**Bulk modulus, linear thermal expansion coefficient at 300 K and Poisson's ratio of crystals of space group Cm**

This brief collects calculated values of bulk modulus, linear thermal expansion coefficient at 300 K and Poisson's ratio for 7 crystals of space group Cm. All calculations were done with PET-OMAD-S in UPET 0.3.1.

| crystal | bulk modulus (GPa) | linear thermal expansion at 300 K (×10⁻⁶/K) | Poisson's ratio |
|---|---|---|---|
| Zn3CdO4 | 128.79 | 2.74 | 0.39 |
| MgZn3O4 | 135.39 | 3.39 | 0.37 |
| GaInN2 | 151.11 | 3.79 | 0.30 |
| Cd2TeSe | 44.95 | 4.23 | 0.36 |
| Zn3CdS4 | 70.91 | 5.91 | 0.33 |
| Zn3CdSe4 | 58.48 | 6.69 | 0.33 |
| Ca2MgCd3Sb4 | 42.98 | 17.20 | 0.28 |

In most cases, a crystal whose linear thermal expansion coefficient at 300 K is larger has a lower Poisson's ratio. Compare Zn3CdS4 with GaInN2: the linear thermal expansion coefficient at 300 K is 5.91 ×10⁻⁶/K for Zn3CdS4 and 3.79 ×10⁻⁶/K for GaInN2, so Zn3CdS4 has the larger linear thermal expansion coefficient at 300 K. Its Poisson's ratio, however, is higher, 0.33 against 0.30.

Along the group series Zn3CdO4 2.74 ×10⁻⁶/K, Zn3CdS4 5.91 ×10⁻⁶/K, Zn3CdSe4 6.69 ×10⁻⁶/K, the linear thermal expansion coefficient at 300 K increases without a break. Among these crystals, Ca2MgCd3Sb4 has the largest linear thermal expansion coefficient at 300 K (17.20 ×10⁻⁶/K) and Zn3CdO4 the smallest (2.74 ×10⁻⁶/K).